## Outward shift of the neighbours, defect formation energy and maximum shift of a host atom of point defects in crystals that contain silicon

The table below lists the outward shift of the neighbours, defect formation energy and maximum shift of a host atom of 18 point defects in crystals that contain silicon, all of which I calculated with MACE-MPA-0 in MACE.

\begin{tabular}{lrrrrr}
\hline
crystal & crystal structure & defect & mean outward shift of neighbours (Å) & defect formation energy (eV) & max. shift of a host atom (Å) \\
\hline
SiGe4SnN8 & R3m & Si-on-Ge antisite (6-fold site), cell of 28 atoms & -0.075 & -2.14 & 0.08 \\
Si3GeSnC3 & P3m1 & Si vacancy (next to 3 C), cell of 31 atoms & 0.054 & -0.77 & 2.07 \\
SiGeSn2 & P3m1 & Sn vacancy (next to 1 Ge and 3 Sn), cell of 35 atoms & -0.425 & 0.28 & 0.61 \\
Si2GeC & P1 & C vacancy (site 2 of 3), cell of 35 atoms & 0.046 & 0.54 & 0.34 \\
PdPtSiGe & Pmc2\_1 & Ge vacancy, cell of 31 atoms & -0.035 & 1.01 & 0.10 \\
Co3IrSi4 & R3 & Si vacancy (next to 5 Co, 2 Ir and 6 Si), cell of 31 atoms & -0.032 & 1.58 & 0.18 \\
ThTc2Si2 & I4/mmm & Tc vacancy, +1.6\% biaxial strain in the (001) plane, cell of 24 atoms & -0.044 & 1.62 & 0.08 \\
TaW2Si6 & C2/m & Si vacancy (next to 5 Si, 3 Ta and 2 W), cell of 26 atoms & -0.020 & 2.03 & 0.09 \\
Si5Ge7 & Cm & Ge vacancy (site 7 of 7), cell of 23 atoms & -0.277 & 2.12 & 0.35 \\
Si5GeC6 & P3m1 & C-on-Ge antisite, cell of 48 atoms & -0.262 & 2.27 & 0.26 \\
Si9Ge3N16 & P1 & N vacancy (site 7 of 16), cell of 27 atoms & -0.101 & 3.78 & 0.24 \\
TiSi2GeO8 & Immm & O vacancy (next to 2 Si and 1 Ti), cell of 35 atoms & 0.255 & 4.82 & 0.35 \\
HfSiGeSnO8 & I-4m2 & O vacancy (2-fold site), cell of 23 atoms & -0.192 & 5.24 & 0.22 \\
Zn4SiSnO8 & I-4 & O vacancy (next to 1 Si), cell of 27 atoms & -0.029 & 5.30 & 0.78 \\
TaInSi2O8 & I-4m2 & O vacancy (2-fold site), cell of 35 atoms & -0.160 & 5.70 & 0.18 \\
SiO2 & C2 & O vacancy (site 3 of 5), cell of 23 atoms & -0.226 & 6.14 & 0.43 \\
Zr2HfSiO8 & Cmmm & Hf vacancy, cell of 47 atoms & 0.153 & 14.19 & 0.31 \\
Hf2SiGeO8 & I-4m2 & Hf vacancy (site 2 of 2), cell of 47 atoms & 0.148 & 18.06 & 0.31 \\
\hline
\end{tabular}

Among the crystals that contain carbon, 3 in all, the maximum shift of a host atom averages 0.89 Å. The remaining crystals average 0.29 Å. Between defect formation energy and maximum shift of a host atom there is no evident link in these data.

The defects are neutral, and their energies are for atoms exchanged with the pure elements.